## Computed substitution energy and change in volume per atom across point defects in crystals that contain germanium

For 10 point defects in crystals that contain germanium, the substitution energy and change in volume per atom shown below come from calculations with PET-OMat-S, run in UPET 0.3.1.

```json
[
  {"crystal": "GeO2", "crystal structure": "P4_2/mnm", "defect": "Pb-doped, cell of 24 atoms", "substitution energy (eV)": 3.57, "change in volume (%)": 6.252},
  {"crystal": "Na2ZnGeO4", "crystal structure": "C2/m", "defect": "In-doped, cell of 32 atoms", "substitution energy (eV)": 1.04, "change in volume (%)": 3.649},
  {"crystal": "ZrHfGe2O8", "crystal structure": "I-4", "defect": "Sb-doped, cell of 24 atoms", "substitution energy (eV)": 2.41, "change in volume (%)": 3.525},
  {"crystal": "SiGe3O8", "crystal structure": "Cmmm", "defect": "Ag-doped, cell of 48 atoms", "substitution energy (eV)": 9.80, "change in volume (%)": 3.416},
  {"crystal": "Si5Ge", "crystal structure": "P-3m1", "defect": "Bi-doped, cell of 48 atoms", "substitution energy (eV)": 1.64, "change in volume (%)": 1.434},
  {"crystal": "Si3Ge", "crystal structure": "Pm", "defect": "Ga-doped, cell of 24 atoms", "substitution energy (eV)": 0.38, "change in volume (%)": 0.960},
  {"crystal": "MgGeO3", "crystal structure": "R-3", "defect": "Zn-doped, cell of 40 atoms", "substitution energy (eV)": 2.84, "change in volume (%)": 0.315},
  {"crystal": "CdCu2GeTe4", "crystal structure": "I-42m", "defect": "Ga-doped, cell of 40 atoms", "substitution energy (eV)": 0.39, "change in volume (%)": -0.414},
  {"crystal": "Sc2GeTe4", "crystal structure": "I-4m2", "defect": "Al-doped, cell of 35 atoms", "substitution energy (eV)": -0.19, "change in volume (%)": -0.439},
  {"crystal": "Cu2GeS3", "crystal structure": "Imm2", "defect": "Si-doped, cell of 30 atoms", "substitution energy (eV)": -0.68, "change in volume (%)": -0.968}
]
```

As a rule, substitution energy and change in volume per atom rise together in this table. The tendency has exceptions, among them Zn-doped MgGeO3 and In-doped Na2ZnGeO4. Although the substitution energy of Zn-doped MgGeO3 is higher, at 2.84 eV against 1.04 eV, its change in volume per atom is smaller: 0.315 % against 3.649 %. Looking at substitution energy alone, Ag-doped SiGe3O8 leads with 9.80 eV, and Si-doped Cu2GeS3 trails with -0.68 eV. The 5 crystals that contain oxygen have a mean substitution energy of 3.93 eV, the others one of 0.31 eV.